**Crystals of space group R3m that contain oxygen: calculated minimum optical phonon frequency, maximum zone-centre phonon frequency without LO shift and elastic constant C12**

We computed the minimum optical phonon frequency, maximum zone-centre phonon frequency without LO shift and elastic constant C12 of 7 crystals of space group R3m that contain oxygen with PET-OMat-S in UPET 0.3.1. The values are listed below.

| crystal | min. optical phonon at Γ (cm⁻¹) | max. phonon at Γ, no LO shift (cm⁻¹) | C12 (GPa) |
|---|---|---|---|
| FeAgSeO | 26.5 | 281 | 136.1 |
| LiCoSeO | 170.6 | 415 | 62.9 |
| YZnFeO4 | 93.4 | 627 | 108.2 |
| Li2V3MnO8 | -702.2 | 629 | 116.3 |
| Li2MnCo3O8 | 189.0 | 635 | 84.6 |
| LuFeCoO4 | 84.2 | 639 | 121.9 |
| CaFe4HgO8 | 78.3 | 641 | 90.8 |

At the two ends of the range in elastic constant C12 are FeAgSeO, with 136.1 GPa, and LiCoSeO, with 62.9 GPa. In most cases, a higher elastic constant C12 goes together with a lower minimum optical phonon frequency. FeAgSeO is an exception to this trend: its elastic constant C12 is higher than that of Li2V3MnO8 (136.1 GPa against 116.3 GPa), yet its minimum optical phonon frequency is higher (26.5 cm⁻¹ against -702.2 cm⁻¹). The mean elastic constant C12 is 114.2 GPa for the 4 crystals that contain iron and 87.9 GPa for all other entries.

As is common practice, imaginary frequencies are listed here as negative numbers. Wherever such a value appears, the structure should be regarded as unstable in this form.